## Crystals that contain carbon: mean nearest-neighbour distance and density of states near the Fermi level

For 13 crystals that contain carbon, the mean nearest-neighbour distance and density of states near the Fermi level were calculated with PBE in CP2K 2026.2 and collected in the table below. The mean atomic mass in the table was not a result of the calculations but followed from the formula.

```
crystal            mean atomic mass (u)  mean nearest-neighbour distance (Å)  DOS within 0.2 eV of the Fermi level (states/eV per atom)
ZrHf3C2N2 (C2/m)                     85                                2.278                                                      0.234
GaCd3C (Pm-3m)                       84                                2.534                                                      0.366
Ta2Nb2WC5 (R-3m)                     79                                2.216                                                      0.371
Ta2Nb2CN3 (C2/m)                     75                                2.202                                                      0.314
Ta2VC3 (I4/mmm)                      75                                2.150                                                      0.398
ZrHf2MoC4 (C2/m)                     74                                2.257                                                      0.353
TiTaNbC3 (I4mm)                      60                                2.175                                                      0.332
TaSi3Ge2C2 (P3m1)                    54                                2.129                                                      0.240
V4CN3 (P3m1)                         32                                1.893                                                      0.783
Ti5C2N3 (I4/mmm)                     31                                2.130                                                      0.349
Si7C (R3)                            26                                2.093                                                      0.116
MgAlHC (P4/mmm)                      16                                2.150                                                      0.125
Li3NiC4 (Immm)                       16                                1.748                                                      0.128
```

A larger mean nearest-neighbour distance tended to go with a higher mean atomic mass in this table. MgAlHC and V4CN3 did not fit this. The mean nearest-neighbour distance of MgAlHC was larger (2.150 Å against 1.893 Å), but its mean atomic mass, 16 u, was lower than the 32 u of V4CN3.

Ta2VC3 and Ti5C2N3 had nearly the same mean nearest-neighbour distance (2.150 Å and 2.130 Å) but clearly different mean atomic masses (75 u and 31 u). The mean nearest-neighbour distance ranged from 1.748 Å for Li3NiC4 to 2.534 Å for GaCd3C.

These calculations did not show whether all of these crystals can be made, and some of them exist only on paper.